This table contains 9 point defects in crystals that contain tellurium. For each, the defect formation energy and outward shift of the neighbours were calculated with SevenNet-l3i5 in SevenNet 0.13.0.

```
crystal     crystal structure                                                      defect  defect formation energy (eV)  mean outward shift of neighbours (Å)
TeO2                 P4_32_12                                Te vacancy, cell of 23 atoms                          4.96                                   0.6
Zn4Te2SeS                  Cm                          Te-on-S antisite, cell of 32 atoms                          0.56                                   0.2
NiTe2                    Pa-3                                Ni vacancy, cell of 23 atoms                          0.04                                   0.1
Mo3Te2S4                    –            S vacancy (site 1 of 4), sheet, cell of 26 atoms                          2.00                                   0.1
Mo4Te4SeS3                  –  Mo vacancy (next to 3 S and 3 Te), sheet, cell of 35 atoms                          2.56                                   0.0
Sb2TeSe2                    –                  Sb-on-Se antisite, sheet, cell of 35 atoms                          0.64                                   0.0
Sb4Te3Se3                C2/m           Se-on-Te antisite (6-fold site), cell of 30 atoms                         -0.29                                  -0.1
NaSbTeSe                  R3m                         Sb-on-Na antisite, cell of 28 atoms                          1.77                                  -0.1
Cd3TeSeS                 P3m1                  Te vacancy (site 2 of 2), cell of 35 atoms                          2.11                                  -0.4
```

In the table, the outward shift of the neighbours of the Te vacancy in TeO2 (0.6 Å) is the largest, and that of the Te vacancy in Cd3TeSeS (-0.4 Å) the smallest. Ordering the crystals by outward shift of the neighbours gives no recognisable order in the defect formation energy.

The energies listed are for neutral defects, taking the pure elements as the source and sink of atoms.